The table lists formation energy, volume per atom and density for 13 crystals of space group P-43m. All values were calculated with MACE-MPA-0+D3(BJ) in MACE.

<table>
<tr><th>crystal</th><th>formation energy (eV/atom)</th><th>volume per atom (Å³)</th><th>density (g/cm³)</th></tr>
<tr><td>Hf3SnO8</td><td>-3.270</td><td>11.1</td><td>9.8</td></tr>
<tr><td>Al4AsN3</td><td>-0.869</td><td>12.6</td><td>3.7</td></tr>
<tr><td>Ti4Ni4Si3Ge</td><td>-0.724</td><td>14.1</td><td>5.7</td></tr>
<tr><td>NbCu3O4</td><td>-0.786</td><td>17.2</td><td>4.2</td></tr>
<tr><td>Li3SbO4</td><td>-1.579</td><td>19.0</td><td>2.3</td></tr>
<tr><td>NbCu3Se4</td><td>-0.442</td><td>21.9</td><td>5.7</td></tr>
<tr><td>Ga4SbAs3</td><td>-0.246</td><td>24.2</td><td>5.4</td></tr>
<tr><td>Zn3CdSe4</td><td>-0.651</td><td>24.2</td><td>5.3</td></tr>
<tr><td>GaIn3P4</td><td>-0.223</td><td>24.5</td><td>4.6</td></tr>
<tr><td>NbAu3Se4</td><td>-0.243</td><td>25.9</td><td>8.0</td></tr>
<tr><td>GaIn3As4</td><td>-0.203</td><td>27.3</td><td>5.4</td></tr>
<tr><td>NbAg3Se4</td><td>-0.308</td><td>28.8</td><td>5.3</td></tr>
<tr><td>Ga3InSb4</td><td>-0.086</td><td>30.2</td><td>5.6</td></tr>
</table>

No clear link between the density and the formation energy appears here.